# Lattice parameter c and lattice parameter b, computed for crystals of space group P1 that contain tungsten

Here are 10 crystals of space group P1 that contain tungsten, and for each one we've got the lattice parameter c and lattice parameter b, computed with PET-OMat-S using UPET.

| crystal | c (Å) | b (Å) |
|---|---|---|
| Zr3WO8 | 5.3635 | 5.2183 |
| Li2CuWMoO8 | 5.9449 | 5.4537 |
| Al5InWO12 | 6.0426 | 5.8216 |
| CrW4MoN6 | 6.3643 | 5.6746 |
| Zn5CdW2N8 | 6.6512 | 5.7902 |
| ZnCd5W2N8 | 7.0382 | 6.0426 |
| TaNb2W3 | 7.0850 | 5.6234 |
| MgW2P2O10 | 7.4736 | 5.5947 |
| CrWMo2O12 | 7.6074 | 7.4218 |
| WMo3O12 | 7.7185 | 5.4014 |

The range of lattice parameter b runs from 5.2183 Å for Zr3WO8 up to 7.4218 Å for CrWMo2O12. If you try to line up lattice parameter c against lattice parameter b here, no pattern really shows up. Calculations like these don't tell us whether all of these crystals can actually be made. Some of them exist only on paper.